**A comparison of minimum optical phonon frequency, shear modulus, elastic constant C33 and elastic constant C12 across crystals that contain lithium**

Calculations with PBEsol, performed in the unnamed plane-wave code, provide the minimum optical phonon frequency, shear modulus, elastic constant C33 and elastic constant C12 of the 13 crystals that contain lithium gathered in the following table.

```
crystal     structure  min. optical phonon at Γ (cm⁻¹)  shear modulus (GPa)  C33 (GPa)  C12 (GPa)
LiTaCu2S4       P-42m                               89                 15.1       37.5       12.7
LiBiO3            R-3                               88                 19.2       80.6       79.3
LiCu2       CdI2 type                               88                 36.9      177.0       79.3
LiGaSe2         I-42d                               67                 17.1       53.1       25.6
Li2CdSiTe4      I-42m                               38                 10.4       35.1       29.4
LiCdBi         P4/nmm                               35                 15.7       46.8       43.5
LiYGe          P6_3mc                               34                 57.4      114.3       27.4
LiNbF3       P6_3/mmc                             −138                  6.7      138.0       44.4
Li2WSiO6         P4/m                             −190                137.5      487.7      109.6
Li2WGeO6         P4/m                             −196                113.1      473.7      112.2
Li2WSnO6         P4/m                             −201                 86.5      452.3      113.3
Li2WPbO6         P4/m                             −257                 59.4      397.2      105.4
Li2NbVO6          R-3                             −332                103.2      291.9       57.0
```

- At one end of the range stands LiTaCu2S4, with a minimum optical phonon frequency of 89 cm⁻¹, and at the other Li2NbVO6, with −332 cm⁻¹.
- The minimum optical phonon frequency and the elastic constant C33 broadly move in opposite directions: where the minimum optical phonon frequency is higher, the elastic constant C33 is usually lower.
- Not every pair follows this pattern. Although Li2WSiO6 has a higher minimum optical phonon frequency than Li2NbVO6, −190 cm⁻¹ versus −332 cm⁻¹, its elastic constant C33 of 487.7 GPa is higher than that of Li2NbVO6, which is 291.9 GPa.

Negative numbers in the phonon table follow a common convention: they denote imaginary frequencies. A structure with an imaginary frequency is not stable in the form considered here.